Computed minimum direct gap and electron affinity for films with (010) faces

For 7 films with (010) faces, the minimum direct gap and electron affinity were calculated with BLYP using SIESTA and are given below. The structures used here were obtained from an earlier relaxation with r2SCAN.

| crystal | crystal structure | film | minimum direct gap (eV) | electron affinity (eV) |
|---|---|---|---|---|
| Ta2O5(010) | Cmmm | 19.5 Å | 1.9 | 4.23 |
| TaInO4(010) | P2/c | 11.6 Å | 3.2 | 3.58 |
| TiO2(010) | Pbca | 9.2 Å | 2.6 | 5.02 |
| Au2O3(010) | Fdd2 | 9.6 Å | 0.3 | 6.10 |
| In2O3(010) | Pbcn | 8.3 Å | 0.4 | 5.62 |
| BiSI(010) | Pnma | 6.3 Å | 1.5 | 3.65 |
| NaNO2(010) | Imm2 | 5.4 Å | 2.6 | 3.44 |

A larger electron affinity mostly goes with a smaller minimum direct gap. Compared with BiSI(010), TiO2(010) has a larger electron affinity, 5.02 eV against 3.65 eV, and nevertheless a larger minimum direct gap, 2.6 eV against 1.5 eV. TaInO4(010) has the largest minimum direct gap in the table at 3.2 eV, while Au2O3(010) has the smallest at 0.3 eV. TaInO4(010) (electron affinity 3.58 eV, minimum direct gap 3.2 eV) and BiSI(010) (electron affinity 3.65 eV, minimum direct gap 1.5 eV) match in electron affinity but not in minimum direct gap.